Point defects in crystals that contain titanium: gap between filled and empty levels and maximum shift of a host atom

The table below gives calculated gap between filled and empty levels and maximum shift of a host atom for 10 point defects in crystals that contain titanium, obtained with PBE as implemented in the unnamed code.

```
crystal        crystal structure                                                     defect  gap between filled and empty levels (eV)  max. shift of a host atom (Å)
Ba2TiSnO6                   Amm2                          Ti interstitial, cell of 31 atoms                                      0.56                            1.9
HfTiPb2O6                   P4mm                          Hf interstitial, cell of 31 atoms                                      0.29                            1.1
BaTiO3                       R3m                           O interstitial, cell of 36 atoms                                      2.30                            0.8
HfTiGe2O8                   Immm  O vacancy (next to 1 Ge, 1 Hf and 1 Ti), cell of 35 atoms                                      1.29                            0.6
ZrTi2Pb3O9                  P4mm          Pb-on-Ti antisite (site 1 of 2), cell of 30 atoms                                      1.52                            0.4
Ti2AlNi2P                    R3m                Ti vacancy (10-fold site), cell of 23 atoms                                      0.00                            0.3
ZrTi3O8                     C222                           H interstitial, cell of 37 atoms                                      0.00                            0.3
NaSr2LaTi4O12              P-42m                        Na-on-Ti antisite, cell of 40 atoms                                      0.00                            0.2
Ba2SrTi3O9                  Pmm2                               Ba vacancy, cell of 29 atoms                                      0.00                            0.1
TiPtSn              half-Heusler                               Sn vacancy, cell of 23 atoms                                      0.00                            0.0
```

There is a broad tendency for a larger maximum shift of a host atom to go with a larger gap between filled and empty levels. One counter-example is the Hf interstitial in HfTiPb2O6, whose maximum shift of a host atom of 1.1 Å is larger than the 0.4 Å of the Pb-on-Ti antisite in ZrTi2Pb3O9. Even so, its gap between filled and empty levels is smaller, at 0.29 eV compared with 1.52 eV. The Ti interstitial in Ba2TiSnO6 and the O interstitial in BaTiO3 also run against the trend. At 1.9 Å, the maximum shift of a host atom of the Ti interstitial in Ba2TiSnO6 is larger than that of the O interstitial in BaTiO3, which is 0.8 Å. Even so, the Ti interstitial in Ba2TiSnO6 has the smaller gap between filled and empty levels: 0.56 eV, compared with 2.30 eV for the O interstitial in BaTiO3.